Calculations with SevenNet-l3i5, performed in SevenNet 0.13.0, provide the surface energy and mean nearest-neighbour distance of 8 films that contain tin, which are shown in the table.

| crystal | crystal structure | film | surface energy (J/m²) | mean nearest-neighbour distance (Å) |
|---|---|---|---|---|
| Sn2TeSe(11-20) | R-3m | 4.3 Å | 0.14 | 2.83 |
| SnTe(001) | rock salt | 12.8 Å | 0.14 | 3.01 |
| MgSnPb4S6(110) | P2/m | 10.8 Å | 0.30 | 2.71 |
| GeSnSe2(11-20) | R3m | 6.2 Å | 0.37 | 2.57 |
| GeSnO4(001) | I4_1/a | 8.2 Å | 0.50 | 1.85 |
| Cu2AuSn(100) | Ama2 | 8.9 Å | 0.74 | 2.62 |
| Ni3Sn(0001) | P6_3/mmc | 4.2 Å | 1.21 | 2.54 |
| TiCo2Sn(110) | Heusler | 6.4 Å | 1.31 | 2.53 |

A larger mean nearest-neighbour distance usually goes together with a lower surface energy in this table. The comparison of Ni3Sn(0001) with GeSnO4(001) runs against this pattern. Although Ni3Sn(0001) has a larger mean nearest-neighbour distance (2.54 Å versus 1.85 Å), its surface energy of 1.21 J/m² is higher than that of GeSnO4(001) (0.50 J/m²). Little separates GeSnSe2(11-20) and TiCo2Sn(110) in mean nearest-neighbour distance (2.57 Å and 2.53 Å), but their surface energy clearly differs, at 0.37 J/m² and 1.31 J/m² respectively.